For 6 crystals that contain sulfur, we calculated the elastic constant C44 and lattice thermal conductivity at 300 K with PET-OMat-S, using UPET. The results are collected in the table below.

```json
[
  {"crystal": "Rb2S (antifluorite)", "C44 (GPa)": 6, "lattice thermal conductivity at 300 K (W/(m K))": 2},
  {"crystal": "Na6SeS2 (I4/mmm)", "C44 (GPa)": 14, "lattice thermal conductivity at 300 K (W/(m K))": 3},
  {"crystal": "Zn5CdSe2S4 (P3m1)", "C44 (GPa)": 24, "lattice thermal conductivity at 300 K (W/(m K))": 7},
  {"crystal": "Al4CdAs4S (R3m)", "C44 (GPa)": 30, "lattice thermal conductivity at 300 K (W/(m K))": 17},
  {"crystal": "MgZn2SeS2 (I-4m2)", "C44 (GPa)": 35, "lattice thermal conductivity at 300 K (W/(m K))": 11},
  {"crystal": "ZnBeS2 (P6_3mc)", "C44 (GPa)": 39, "lattice thermal conductivity at 300 K (W/(m K))": 23}
]
```

In most cases, the crystal with the higher lattice thermal conductivity at 300 K also has the higher elastic constant C44. Against the tendency, the elastic constant C44 of Al4CdAs4S is lower than that of MgZn2SeS2 (30 GPa against 35 GPa), even though Al4CdAs4S has the higher lattice thermal conductivity at 300 K (17 W/(m K) against 11 W/(m K)). The mean elastic constant C44 is 33 GPa among the 3 crystals that contain zinc and 17 GPa among all others. ZnBeS2 has the highest elastic constant C44 in the table, 39 GPa, and Rb2S the lowest, 6 GPa.